For 10 crystals of space group P6_3mc that contain carbon, the formation energy and lattice parameter a were calculated with r2SCAN using GPAW, and the results are gathered in the following table. Whereas the other quantities were calculated, the mean atomic mass is obtained directly from the formula of each crystal.

```
crystal  formation energy (eV/atom)   a (Å)  mean atomic mass (u)
GePb3C2                      1.1148  3.9564                 119.7
GeSn3C2                      0.7172  3.7764                  75.5
Ge3C                         0.5679  3.6108                  57.5
Si3GeC2                      0.2275  3.2422                  30.2
MoSiC2                       0.2252  3.1092                  37.0
VSiC2                       -0.0278  3.1051                  25.8
TiSiC2                      -0.2128  3.1870                  25.0
SiC                         -0.3230  3.0838                  20.0
TiC                         -0.4926  3.5531                  29.9
HfC                         -0.5856  3.6501                  95.3
```

Within this set, GePb3C2 has the largest lattice parameter a, at 3.9564 Å, whereas SiC has the smallest lattice parameter a, at 3.0838 Å. There is a general tendency for the mean atomic mass to increase along with the lattice parameter a: a larger lattice parameter a usually goes together with a higher mean atomic mass. An exception can be seen in TiC compared with MoSiC2, since TiC has a larger lattice parameter a (3.5531 Å as opposed to 3.1092 Å) but a lower mean atomic mass (29.9 u as opposed to 37.0 u). Taken as a group, the 5 crystals that contain silicon show a mean lattice parameter a of 3.1455 Å, compared with 3.7094 Å for the others.